The following table holds Fermi velocity and density of states at the Fermi level of 6 crystals of two elements, as computed with LAK in VASP. The structures come from an earlier relaxation with PBEsol, a different method from the one used here. Unlike the other columns, the mean atomic mass is read off the formula rather than computed.

```
crystal            mean atomic mass (u)  mean Fermi velocity (×10⁵ m/s)  DOS at the Fermi level (states/eV per atom)
NiSi (Pmmn)                          43                             6.1                                        0.251
TaC (rock salt)                      96                            10.5                                        0.302
NiSi (P6_3/mmc)                      43                             8.2                                        0.394
VCo2 (CdI2 type)                     56                             3.4                                        0.868
NbCo2 (CdI2 type)                    70                             3.9                                        0.889
MnCo2 (CdI2 type)                    58                             3.1                                        1.461
```

The density of states at the Fermi level is highest for MnCo2 (1.461 states/eV per atom) and lowest for NiSi (Pmmn) (0.251 states/eV per atom). The Fermi velocity and the density of states at the Fermi level tend to move in opposite directions: a higher Fermi velocity usually comes with a lower density of states at the Fermi level. Not every pair follows the pattern. For TaC and NiSi (Pmmn), the Fermi velocities are 10.5 ×10⁵ m/s and 6.1 ×10⁵ m/s, so TaC has the higher Fermi velocity, yet the densities of states at the Fermi level are 0.302 states/eV per atom and 0.251 states/eV per atom, and the density of states at the Fermi level of TaC is the higher one. Mean density of states at the Fermi level: 1.073 states/eV per atom for the 3 crystals that contain cobalt, 0.316 states/eV per atom for all others.